### Calculated minimum direct gaps for crystals that contain gallium

Using Quantum ESPRESSO with revPBE, we computed the minimum direct gaps of 18 crystals that contain gallium. The table gives the values. The structures used here had been relaxed beforehand with PBEsol. The column for mean atomic mass came from the formula alone, not from the calculations. Some of these crystals exist only on paper, and calculations of this kind do not tell whether they can be made.

| crystal | structure | mean atomic mass (u) | minimum direct gap (eV) |
|---|---|---|---|
| AlGaIn2As4 | Cm | 78.25 | 0.240 |
| Ga3SbAsP | Imm2 | 72.80 | 0.400 |
| GaInN2 | P3m1 | 53.14 | 0.404 |
| GaInN2 | Cm | 53.14 | 0.568 |
| AlGaAg6F12 | R-3m | 48.60 | 0.912 |
| Y5GaN6 | P-6m2 | 49.86 | 1.087 |
| Ga2AsP | R3m | 61.34 | 1.109 |
| AlGaIn2P4 | Cm | 56.28 | 1.224 |
| NbGaPb2O6 | P4/mmm | 67.30 | 1.229 |
| Ga5InN6 | Cm | 45.62 | 1.363 |
| GaP | wurtzite | 50.35 | 1.465 |
| GaAlP2 | P3m1 | 39.66 | 1.719 |
| GaCuO2 | P6_3/mmc | 41.32 | 1.788 |
| YAl2GaN4 | P-42m | 33.58 | 2.651 |
| AlGaB2N4 | P3m1 | 21.79 | 2.968 |
| Al2GaInO6 | R3 | 33.45 | 3.264 |
| AlGaO3 | P2_1 | 28.94 | 3.563 |
| ScGaO3 | R32 | 32.54 | 4.113 |

At the top of the range for minimum direct gap was ScGaO3 with 4.113 eV. At the bottom was AlGaIn2As4 with 0.240 eV. On the whole, the minimum direct gap tended to be smaller where the mean atomic mass was higher. An exception to this was found in NbGaPb2O6 compared with AlGaAg6F12: 67.30 u against 48.60 u for the mean atomic mass, which is higher for NbGaPb2O6, but 1.229 eV against 0.912 eV for the minimum direct gap, which is larger for NbGaPb2O6. Averaged over the 5 crystals that contain oxygen, the minimum direct gap was 2.791 eV. For the remaining crystals the mean was 1.239 eV.